For 11 crystals of three elements, the table gives the volume per atom and elastic constant C33. The values come from calculations with PET-MAD-S 1.6, carried out in UPET 0.3.1.

| crystal | structure | volume per atom (Å³) | C33 (GPa) |
|---|---|---|---|
| Al2In3Ag3 | P-6m2 | 20.178 | 115.7 |
| ScGa5N6 | P3m1 | 11.869 | 336.4 |
| GaIn4As5 | R3m | 27.319 | 109.9 |
| GaInTe2 | P4/mmm | 27.837 | 82.1 |
| Zn3Te2Se | P3m1 | 26.566 | 97.5 |
| TiNbSi2 | P-6m2 | 15.472 | 317.8 |
| Hf4RuN5 | I4/mmm | 11.359 | 467.7 |
| YInN2 | P4/nmm | 13.694 | 297.5 |
| Si2SnC | P31m | 17.213 | 236.1 |
| Ga5As4P | R3m | 22.279 | 137.9 |
| AlGa2Sb3 | P3m1 | 29.123 | 97.6 |

The elastic constant C33 and the volume per atom broadly run in opposite directions. One exception is GaIn4As5. Its elastic constant C33 of 109.9 GPa exceeds the 97.5 GPa of Zn3Te2Se, but its volume per atom (27.319 Å³) is larger than that of Zn3Te2Se (26.566 Å³). For the 3 crystals that contain nitrogen, the mean volume per atom is 12.307 Å³. It is 23.248 Å³ for all other crystals.